### Band gap, electron affinity and ionisation energy of sheets that contain oxygen

The table lists the band gap, electron affinity and ionisation energy of 7 sheets that contain oxygen, calculated with LDA in SIESTA 5.4.2. The structures were relaxed beforehand with r2SCAN+rVV10.

```
crystal            form  band gap (eV)  electron affinity (eV)  ionisation energy (eV)
MgH2O2         4 layers            4.0                   0.640                     4.6
HfSnO3         2 layers            2.5                   2.623                     5.1
NbSn2BiO6  single layer            2.7                   2.928                     5.6
B2O3           2 layers            4.7                   2.977                     7.6
TiGeO3     single layer            1.7                   4.180                     5.9
Hg2MoO4        2 layers            2.1                   4.492                     6.6
WMoO6          2 layers            1.2                   7.498                     8.7
```

At 7.498 eV, the electron affinity of WMoO6 is the largest in the table. At 0.640 eV, that of MgH2O2 is the smallest. As a rule, where the electron affinity is larger, the ionisation energy is higher too. Against this tendency, TiGeO3 has a larger electron affinity than B2O3 (4.180 eV against 2.977 eV) and yet a lower ionisation energy (5.9 eV against 7.6 eV). Similar electron affinity does not mean similar ionisation energy: NbSn2BiO6 and B2O3 have 2.928 eV and 2.977 eV, but 5.6 eV and 7.6 eV.